**Table of crystals of two elements with volume per atom, static permittivity, band gap and electronic permittivity**

Below are volume per atom, static permittivity, band gap and electronic permittivity for 16 crystals of two elements. All numbers come from our own PBE+D3(BJ) calculations in VASP 6.6.1.

```
crystal    structure  volume per atom (Å³)  static relative permittivity  band gap (eV)  electronic relative permittivity
MgF2       CdI2 type                11.988                             4            6.8                             1.904
CaBr2         rutile                33.070                             8            4.4                             3.182
ZrCl4           P2/c                27.555                             6            3.6                             3.372
CdCl2           R-3m                25.012                             7            3.4                             3.470
GaCl3           C2/m                23.294                             8            3.5                             3.498
TeO3            C2/m                14.120                             7            2.1                             3.702
BiCl3           C2/m                31.390                            11            3.1                             3.915
CdBr2         P6_3mc                28.987                             8            2.8                             4.180
SiS2          P2_1/c                22.258                             6            2.9                             4.798
BiBr3           C2/m                35.594                            11            2.7                             4.829
AuCl        P4_2/ncm                24.610                             6            1.9                             5.382
BiI3            C2/m                42.584                            13            2.3                             6.532
GaS            P-6m2                21.388                             9            1.5                             6.588
BiI3             R-3                42.166                            13            2.4                             6.812
AlSb     zinc blende                29.172                            13            1.2                            11.736
WSe2             R3m                19.884                            13            0.9                            13.206
```

We see a general tendency for a higher electronic permittivity to go with a smaller band gap. Not every pair follows the pattern. For SiS2 and TeO3, the electronic permittivities are 4.798 and 3.702, so SiS2 has the higher electronic permittivity, yet the band gaps are 2.9 eV and 2.1 eV, and the band gap of SiS2 is the larger one. Replacing one element by the next heavier member of its group raises the electronic permittivity each time: BiCl3 3.915, BiBr3 4.829, BiI3 (C2/m) 6.532. The electronic permittivity spans from 1.904 for MgF2 to 13.206 for WSe2.